## Computed maximum zone-centre phonon frequency without LO shift, density and minimum optical phonon frequency for a set of crystals of space group P4/mmm

For 12 crystals of space group P4/mmm, the maximum zone-centre phonon frequency without LO shift, density and minimum optical phonon frequency were calculated with PBE in GPAW, and the table gathers the results.

| crystal | max. phonon at Γ, no LO shift (cm⁻¹) | density (g/cm³) | min. optical phonon at Γ (cm⁻¹) |
|---|---|---|---|
| IrRu | 168.36 | 17.290 | 150 |
| TaNbW2 | 231.81 | 15.664 | 137 |
| TiTaW2 | 257.86 | 14.911 | 110 |
| AlCo2Ir | 312.56 | 11.370 | 150 |
| HfNbCN | 586.51 | 10.702 | 168 |
| CoIrSi2 | 430.42 | 10.512 | 81 |
| Ga2Au | 227.08 | 9.568 | 57 |
| TiNbRu2 | 288.50 | 9.347 | 134 |
| InTlSeS | 157.36 | 7.046 | -43 |
| Ti2SnPbO6 | 744.87 | 6.931 | -188 |
| SnSb | 104.19 | 6.778 | 19 |
| Cd2SeS | 185.28 | 6.310 | 35 |

A higher minimum optical phonon frequency generally goes with a higher density here, although individual crystals may not follow it. The rule does not hold for every pair. HfNbCN has a higher minimum optical phonon frequency than TaNbW2 (168 cm⁻¹ against 137 cm⁻¹), yet a lower density (10.702 g/cm³ against 15.664 g/cm³).

Compared with measurements, PBE usually gives slightly larger volumes and hence slightly lower densities. Where the table lists a frequency below zero, the frequency is in fact imaginary. The structure in this form is therefore not stable.